### Formation energy, density of states near the Fermi level and volume per atom of crystals that contain carbon

We calculated the formation energy, density of states near the Fermi level and volume per atom of 17 crystals that contain carbon with PBE, using the unnamed code. The results are listed below. Mean atomic masses need no calculation of the kind above. They are read off the chemical formula.

| crystal | formation energy (eV/atom) | DOS within 0.2 eV of the Fermi level (states/eV per atom) | mean atomic mass (u) | volume per atom (Å³) |
|---|---|---|---|---|
| SnC (WC type) | 1.587 | 0.48 | 65 | 14.847 |
| Si3Sn2Pb2C3 (R3m) | 0.647 | 0.35 | 77 | 20.062 |
| Ge3C (P2/m) | 0.525 | 0.16 | 57 | 18.292 |
| Si3GeSnC3 (P3m1) | 0.393 | 0.15 | 39 | 14.335 |
| Ni3HgC (Pm-3m) | 0.086 | 0.81 | 78 | 11.679 |
| NbCrC2 (P-6m2) | −0.047 | 0.58 | 42 | 9.989 |
| HfVCr4C4 (C2/m) | −0.227 | 0.83 | 49 | 10.417 |
| Li4Cd2CS2 (P4/mmm) | −0.278 | 0.29 | 37 | 15.853 |
| Sc6Cr2CN (Fm-3m) | −0.318 | 1.13 | 40 | 18.238 |
| Pr3InC (Pm-3m) | −0.403 | 3.95 | 110 | 25.690 |
| TiAlWC (R3m) | −0.413 | 0.61 | 68 | 13.737 |
| Ta2Nb4C3 (C2/m) | −0.587 | 0.33 | 86 | 14.108 |
| TiNbInC (P-6m2) | −0.622 | 0.37 | 67 | 15.487 |
| NbVCN (Pmm2) | −0.625 | 0.71 | 42 | 10.128 |
| Ta2Nb3C5 (R-3m) | −0.634 | 0.36 | 70 | 11.252 |
| Ti4Al2CN (P-3m1) | −0.960 | 0.46 | 34 | 13.612 |
| HfNb3C2N2 (P-6m2) | −0.961 | 0.35 | 64 | 11.246 |

Pr3InC has the highest density of states near the Fermi level in the table, 3.95 states/eV per atom, and Si3GeSnC3 has the lowest density of states near the Fermi level, 0.15 states/eV per atom. In this table the density of states near the Fermi level and the volume per atom show no clear relation.

With PBE, volumes tend to come out slightly too large, which makes the densities slightly too low.